### Calculated band gap, electron affinity and ionisation energy of films with (100) faces

The following table summarizes the band gap, electron affinity and ionisation energy calculated for 6 films with (100) faces, where every calculation used RPBE in VASP 6.6.1. Prior to these calculations, all structures were relaxed with PBE.

<table>
<tr><th>crystal</th><th>crystal structure</th><th>film</th><th>band gap (eV)</th><th>electron affinity (eV)</th><th>ionisation energy (eV)</th></tr>
<tr><td>Pb6SeS5(100)</td><td>C2/m</td><td>19.2 Å</td><td>0.44</td><td>3.792</td><td>4.23</td></tr>
<tr><td>LaCuSO(100)</td><td>P4/nmm</td><td>8.0 Å</td><td>1.70</td><td>2.151</td><td>3.85</td></tr>
<tr><td>HfO2(100)</td><td>P4_2/nmc</td><td>9.0 Å</td><td>3.07</td><td>1.809</td><td>4.88</td></tr>
<tr><td>SnO2(100)</td><td>P4_2/nmc</td><td>7.2 Å</td><td>0.39</td><td>6.183</td><td>6.58</td></tr>
<tr><td>Al2O3(100)</td><td>C2/m</td><td>11.6 Å</td><td>4.32</td><td>2.472</td><td>6.79</td></tr>
<tr><td>BaZnPF(100)</td><td>P4/nmm</td><td>4.2 Å</td><td>1.26</td><td>2.707</td><td>3.96</td></tr>
</table>

Among the crystals in the table, Al2O3(100) has the highest ionisation energy (6.79 eV), whereas LaCuSO(100) has the lowest (3.85 eV). The data do not reveal a clear dependence of the electron affinity on the ionisation energy.